Lattice parameter a, product of resistivity and mean free path, basal-plane Drude plasma energy and formation energy of crystals of space group R3m that contain carbon

Below are the lattice parameter a, product of resistivity and mean free path, basal-plane Drude plasma energy and formation energy of 14 crystals of space group R3m that contain carbon. Each value was computed with PBEsol in VASP. These calculations say nothing about whether each crystal can be made. Some of the crystals exist only on paper.

```
crystal  a (Å)  resistivity × mean free path (×10⁻¹⁶ Ω m²)  basal-plane Drude plasma energy (eV)  formation energy (eV/atom)
WMoC      2.96                                         8.3                                  6.65                      -0.091
HfNbCN    3.16                                         9.1                                  7.06                      -1.269
TiVMoC2   3.00                                        13.6                                  4.15                      -0.544
TaNbCN    3.13                                         8.6                                  7.99                      -0.949
TiNbC     3.09                                        10.0                                  4.27                      -0.605
NbSnC2    3.45                                        18.0                                  3.39                       0.548
ZrTiCN    3.15                                         9.7                                  5.97                      -1.423
HfTaVC2   3.11                                        20.3                                  2.65                      -0.621
ZrVWC2    3.09                                        15.1                                  4.16                      -0.427
TaVWC2    3.02                                         7.9                                  5.07                      -0.413
ZrTaCN    3.18                                         9.2                                  7.30                      -1.238
WSiC2     3.09                                        15.4                                  3.88                       0.303
NbWC      3.03                                         8.1                                  5.99                      -0.262
HfVWC2    3.08                                        15.4                                  4.18                      -0.479
```

No crystal in the table exceeds the product of resistivity and mean free path of HfTaVC2, which is 20.3 ×10⁻¹⁶ Ω m², and none falls below that of TaVWC2, which is 7.9 ×10⁻¹⁶ Ω m². As a rule, a larger product of resistivity and mean free path goes with a lower basal-plane Drude plasma energy, though not in every case. ZrTaCN and TaVWC2 run against this tendency. Although the product of resistivity and mean free path of ZrTaCN is larger, 9.2 ×10⁻¹⁶ Ω m² as against 7.9 ×10⁻¹⁶ Ω m², its basal-plane Drude plasma energy (7.30 eV) is higher than that of TaVWC2 (5.07 eV).